**Calculated density, formation energy and volume per atom for crystals of space group P3m1**

This entry records density, formation energy and volume per atom of 13 crystals of space group P3m1. The values were calculated with MACE-MPA-0, using MACE 0.3.16. The mean atomic mass was not calculated but followed from the formula.

```
crystal,density (g/cm³),mean atomic mass (u),formation energy (eV/atom),volume per atom (Å³)
AlCuO2,4.353,31,-1.790,11.7
Zn2GeO3,4.991,42,-1.305,13.9
GaAl3N4,3.923,26,-1.227,10.9
AlGa7N8,5.631,39,-0.652,11.6
Al3CuPt4,12.919,116,-0.596,14.9
Zn2CdHgS4,5.088,72,-0.569,23.3
ZnHgSeO,7.793,90,-0.479,19.2
Ba4AlGa3Si4H4,4.481,56,-0.457,20.9
Ga2InP3,4.207,58,-0.333,22.8
SiC,3.150,20,-0.277,10.6
CaGeCO,3.435,35,-0.275,17.0
YGa2In3N6,7.415,55,-0.090,12.3
Co8RhRu,9.558,68,0.072,11.7
```

A tendency showed between mean atomic mass and volume per atom: the two mostly rose together. Against this tendency, Co8RhRu had a higher mean atomic mass than CaGeCO (68 u and 35 u) but a smaller volume per atom (11.7 Å³ and 17.0 Å³). Of the crystals listed, Zn2CdHgS4 had the largest volume per atom, 23.3 Å³, and SiC the smallest volume per atom, 10.6 Å³. Averaged over the 3 crystals that contain nitrogen, the volume per atom was 11.6 Å³. For the rest it was 16.6 Å³.